The following table holds 10 crystals of space group Pmm2 that contain cobalt. For each of them the volume per atom and Debye temperature were calculated with SevenNet-0, and the program used was SevenNet 0.13.0. Whether all of these crystals can be made is not something these calculations reveal. Some exist only on paper.

```
crystal      volume per atom (Å³)  elastic Debye temperature (K)
CoCuAuPt                    14.39                         213.18
MnFeCo2Pt4                  13.83                         240.56
CoNi2PdSi8                  13.92                         258.98
TaNb3Co12                   12.07                         284.12
Fe3Co4Pd4Pt                 13.23                         303.24
TiVCo2                      12.49                         308.80
Fe2Co2Ni3Pt                 11.67                         317.03
Fe3Co4Ni4Pt                 11.39                         332.07
MnFeCo2Ni4                  11.20                         382.24
CoNi2Cu                     11.13                         384.64
```

As a rule of thumb, a larger volume per atom goes with a lower Debye temperature in this table, with some exceptions. CoNi2PdSi8 and MnFeCo2Pt4 go against the tendency. Although the volume per atom of CoNi2PdSi8 is larger (13.92 Å³ versus 13.83 Å³), its Debye temperature is higher than that of MnFeCo2Pt4 (258.98 K versus 240.56 K). The volume per atom ranges from 11.13 Å³ for CoNi2Cu up to 14.39 Å³ for CoCuAuPt.